# Mean nearest-neighbour distance and density of states near the Fermi level of films with (010) faces that contain silicon

The table lists mean nearest-neighbour distance and density of states near the Fermi level for 10 films with (010) faces that contain silicon. All values were calculated with PBEsol in VASP.

| crystal | crystal structure | film | mean nearest-neighbour distance (Å) | DOS within 0.2 eV of the Fermi level (states/eV per atom) |
|---|---|---|---|---|
| TiNiSi(010) | Pnma | 3.6 Å | 2.328 | 0.891 |
| TiSi(010) | Pnma | 3.6 Å | 2.471 | 0.878 |
| TiSiGe(010) | Fdd2 | 4.3 Å | 2.482 | 0.758 |
| VWSi3Ge(010) | Amm2 | 9.0 Å | 2.526 | 0.729 |
| TiTaSi2(010) | – | 8 Å, Ta at the surface | 2.623 | 0.700 |
| HfMoSi(010) | Pnma | 6.9 Å | 2.554 | 0.591 |
| ZrTiSi2(010) | P2_1/m | 5.5 Å | 2.486 | 0.547 |
| Hf2SiSn(010) | P2_1/m | 7.8 Å | 2.643 | 0.536 |
| Ni2PdPtSi4(010) | – | 12 Å, Pt at the surface | 2.319 | 0.480 |
| NiPdSiGe(010) | Pmc2_1 | 17.8 Å | 2.356 | 0.403 |

The largest mean nearest-neighbour distance belongs to Hf2SiSn(010), at 2.643 Å. The smallest belongs to Ni2PdPtSi4(010), at 2.319 Å. Knowing the density of states near the Fermi level of a crystal here says little about its mean nearest-neighbour distance.